Calculated ionisation energy, band gap and electron affinity of films with (11-20) faces

Below are the ionisation energy, band gap and electron affinity of 9 films with (11-20) faces. All values come from calculations with WC in SIESTA 5.4.2. Structures used here come from an earlier relaxation with PBEsol.

| crystal | crystal structure | film | ionisation energy (eV) | band gap (eV) | electron affinity (eV) |
|---|---|---|---|---|---|
| GaN(11-20) | wurtzite | 4.8 Å | 5.57 | 1.4 | 4.2 |
| MgCd4Te2Se3(11-20) | R3m | 6.6 Å | 5.55 | 1.8 | 3.7 |
| GaAlAs2(11-20) | P3m1 | 4.0 Å | 5.52 | 1.9 | 3.6 |
| GaInN2(11-20) | P3m1 | 10.1 Å | 5.36 | 0.8 | 4.5 |
| CdGeN2(11-20) | P3m1 | 6.6 Å | 5.14 | 0.3 | 4.9 |
| GaIn2SbAs2(11-20) | P3m1 | 6.5 Å | 4.84 | 0.4 | 4.5 |
| Ga5SbAs4(11-20) | R3m | 8.1 Å | 4.81 | 0.9 | 3.9 |
| SiGe2Sn(11-20) | R3m | 6.2 Å, H-capped | 4.65 | 1.4 | 3.3 |
| Si3Sn(11-20) | R3m | 8.1 Å, H-capped | 4.60 | 1.1 | 3.5 |

The electron affinity and the band gap tend to move in opposite directions: crystals with a larger electron affinity mostly show a smaller band gap. An exception is MgCd4Te2Se3(11-20) against Si3Sn(11-20): MgCd4Te2Se3(11-20) has the larger electron affinity of the two (3.7 eV against 3.5 eV), yet its band gap of 1.8 eV is larger than that of Si3Sn(11-20) (1.1 eV).